# Crystals with the cubic perovskite structure that contain oxygen and their calculated bulk modulus and lattice parameter a

Here we collect 11 crystals with the cubic perovskite structure that contain oxygen together with their bulk modulus and lattice parameter a. Every value was calculated with r2SCAN, using VASP.

```
crystal  bulk modulus (GPa)  a (Å)
SrMoO3                200.4   3.98
MoPbO3                205.7   4.00
GdGaO3                209.5   3.82
CaWO3                 216.1   3.95
BaTaO3                195.6   4.10
CaGeO3                206.0   3.74
YAlO3                 224.9   3.68
ScInO3                143.6   4.02
LuCuO3                212.4   3.73
NbPbO3                194.8   4.06
AlInO3                208.8   3.67
```

The bulk modulus ranges from 143.6 GPa for ScInO3 up to 224.9 GPa for YAlO3. As a rule of thumb, a higher bulk modulus goes with a smaller lattice parameter a in this table, with some exceptions. One exception: CaWO3 has a higher bulk modulus than AlInO3 (216.1 GPa against 208.8 GPa), while its lattice parameter a is larger (3.95 Å against 3.67 Å). Compare also BaTaO3 with ScInO3: with 195.6 GPa against 143.6 GPa, the bulk modulus of BaTaO3 is higher, and still the lattice parameter a of BaTaO3 is larger, at 4.10 Å against 4.02 Å for ScInO3.